Listed below are 11 point defects in crystals that contain tantalum together with their density of states near the Fermi level and substitution energy. Each value is the result of a PBE+D3(BJ) calculation performed in GPAW.

| crystal | crystal structure | defect | DOS within 0.4 eV of the Fermi level (states/eV per atom) | substitution energy (eV) |
|---|---|---|---|---|
| TaNbW2S8 | Pmm2 | Sb-doped, cell of 24 atoms | 0.36 | 4.05 |
| TaWSe2S2 | P-6m2 | Ga-doped, cell of 24 atoms | 0.30 | 3.70 |
| TaW2MoS8 | P-6m2 | Te-doped, cell of 36 atoms | 0.19 | 1.65 |
| TaWMo2Se8 | Pmm2 | I-doped, cell of 24 atoms | 0.25 | 0.85 |
| Ta2ZnS4 | P-3m1 | Cd-doped, cell of 28 atoms | 0.26 | 0.70 |
| TaMoS4 | P-6m2 | Y-doped, cell of 24 atoms | 0.25 | 0.65 |
| TaPt2Se2S4 | P-3m1 | P-doped, cell of 36 atoms | 0.33 | 0.50 |
| TaMoSe2S2 | R3m | Cl-doped, cell of 24 atoms | 0.44 | 0.32 |
| TaMoTe2S2 | P-6m2 | Nb-doped, cell of 24 atoms | 0.54 | -0.36 |
| TaNbSeS3 | P3m1 | Sc-doped, cell of 24 atoms | 0.59 | -0.52 |
| Ta3NbS8 | Pmm2 | Cl-doped, cell of 24 atoms | 0.55 | -0.61 |

As a rule, the crystals whose density of states near the Fermi level is higher are those whose substitution energy is lower. The tendency is not without exceptions. Not every pair follows the trend, however. Sb-doped TaNbW2S8 has a higher density of states near the Fermi level than Y-doped TaMoS4, with 0.36 states/eV per atom compared with 0.25 states/eV per atom, but its substitution energy of 4.05 eV is higher than the 0.65 eV of Y-doped TaMoS4. The substitution energy ranges from -0.61 eV for Cl-doped Ta3NbS8 to 4.05 eV for Sb-doped TaNbW2S8.

The defects are neutral, and each energy is referenced to the pure elements as the source or sink of the exchanged atoms.